The table below gives the bulk modulus and Debye temperature of 10 crystals of two elements. All values come from PET-OMat-S calculations carried out in UPET.

```
crystal    structure  bulk modulus (GPa)  elastic Debye temperature (K)
Ni2Ge3         P-3m1              110.68                         198.55
Si3Bi4         P-43m               35.61                         161.81
RuSi           P2_13              191.63                         460.48
Zr10Pb7        P-31m               95.12                         262.77
Pt4B3           C2/c              202.89                         282.32
W5Mo3            R32              260.88                         360.55
ZrNb2    cubic Laves              131.25                         203.16
InNi3         I4/mmm              155.97                         338.39
AlMo3          Fm-3m              213.43                         343.52
NiPd5          P-3m1              162.28                         278.42
```

The Debye temperature and the bulk modulus largely move together: where the Debye temperature is higher, the bulk modulus is usually higher too. One exception concerns RuSi and AlMo3: RuSi has the higher Debye temperature, 460.48 K compared with 343.52 K, but its bulk modulus, 191.63 GPa, is lower than the 213.43 GPa of AlMo3. W5Mo3 shows the highest bulk modulus in the table (260.88 GPa), while Si3Bi4 shows the lowest (35.61 GPa).